The 13 crystals of space group R3m in the table below were treated with PBE in VASP, and their calculated formation energies are listed. Unlike the other columns, the mean atomic mass is obtained from the formula rather than from the calculations.

| crystal | mean atomic mass (u) | formation energy (eV/atom) |
|---|---|---|
| AlGaIn2As3P | 72.8 | -0.3038 |
| TaNb2MoC3 | 71.2 | -0.5508 |
| Ga4InBi5 | 143.9 | 0.0168 |
| Hf4N3 | 108.0 | -1.5151 |
| HfTi4Cr2N7 | 40.9 | -1.3396 |
| CdRuP2 | 68.9 | 0.0648 |
| Y3Sc3AlN7 | 37.6 | -1.6322 |
| Cd7Te5Se2 | 113.1 | -0.4916 |
| Co2PtRuSi8 | 53.2 | -0.4107 |
| Ga5As2P2N | 57.4 | -0.2228 |
| Ga3B2Sb2P3 | 56.7 | 0.0432 |
| VBC2 | 21.4 | 0.3822 |
| Ga5Sb3As2 | 86.4 | -0.2063 |

- Values of the formation energy range from -1.6322 eV/atom for Y3Sc3AlN7 to 0.3822 eV/atom for VBC2.
- The data show no consistent trend linking the formation energy to the mean atomic mass.
- Crystals that contain nitrogen, of which there are 4, show a mean formation energy of -1.1774 eV/atom, against -0.1618 eV/atom for the rest of the table.